Listed below are the density of states near the Fermi level and maximum atomic spin moment of 12 crystals of two elements. All values were calculated with SCAN+rVV10 using VASP.

| crystal | structure | DOS within 0.2 eV of the Fermi level (states/eV per atom) | max. spin moment of an atom (μB) |
|---|---|---|---|
| MoO2 | P4_2/mnm | 0.196 | 1.851 |
| MnAg3 | Cu3Au type | 0.379 | 4.307 |
| VO2 | P4_2/mnm | 0.442 | 1.113 |
| MnCu3 | Cu3Au type | 0.449 | 4.007 |
| FePt | P4/mmm | 0.578 | 3.209 |
| FeO | rock salt | 0.588 | 3.677 |
| MnPt3 | Cu3Au type | 0.639 | 4.017 |
| CoPt | P4/mmm | 0.704 | 2.151 |
| AlFe3 | Fm-3m | 0.987 | 2.556 |
| NiO | CsCl type | 1.005 | 1.489 |
| FeS | rock salt | 1.100 | 3.606 |
| FeSe | rock salt | 1.613 | 3.530 |

No clear relation between the maximum atomic spin moment and the density of states near the Fermi level is seen in this table. Crystals that contain iron, 5 in number, have a mean density of states near the Fermi level of 0.973 states/eV per atom. For the others the mean is 0.545 states/eV per atom. FeSe has the highest density of states near the Fermi level of the table, 1.613 states/eV per atom, and MoO2 the lowest, 0.196 states/eV per atom. The density of states near the Fermi level rises steadily in the series FeO 0.588 states/eV per atom, FeS 1.100 states/eV per atom, FeSe 1.613 states/eV per atom, in which a single element is replaced by the next one down its group.